### Computed maximum gap near the Fermi level and maximum atomic spin moment of point defects in crystals that contain oxygen

The following 9 point defects in crystals that contain oxygen were calculated with PBEsol in SIESTA, and the table reports their maximum gap near the Fermi level and maximum atomic spin moment. The geometries were taken from an earlier relaxation performed with PBE.

| crystal | crystal structure | defect | max. gap near the Fermi level (eV) | max. spin moment of an atom (μB) |
|---|---|---|---|---|
| SnO2 | P4_2/mnm | Sn vacancy, +3% biaxial strain in the (001) plane, cell of 23 atoms | 0.57 | 0.60 |
| TaNbO5 | Pmc2_1 | 10% N | 1.25 | 0.73 |
| ZnBeO2 | I-42d | Au-doped, cell of 40 atoms | 1.28 | 0.39 |
| CsAlO2 | Fd-3m | Al interstitial, cell of 33 atoms | 1.68 | 0.46 |
| Zr3N2O3 | Cmc2_1 | 25% C | 1.70 | 0.51 |
| Li2ZrMoO6 | R3 | Mo-on-Zr antisite, cell of 40 atoms | 2.10 | 0.58 |
| Mg2SiGeO6 | Cm | Mg vacancy (6-fold site), cell of 29 atoms | 2.79 | 0.53 |
| ZrO2 | P2_1/c | Zr vacancy, cell of 23 atoms | 3.07 | 0.83 |
| NaAlO2 | R-3m | Al vacancy, +1.2% biaxial strain in the (0001) plane, cell of 27 atoms | 4.18 | 0.41 |

Of all entries, the Al vacancy in NaAlO2 shows the largest maximum gap near the Fermi level (4.18 eV). At the other end stands the Sn vacancy in SnO2, with 0.57 eV. Comparing the maximum gap near the Fermi level with the maximum atomic spin moment across the table reveals no consistent pattern.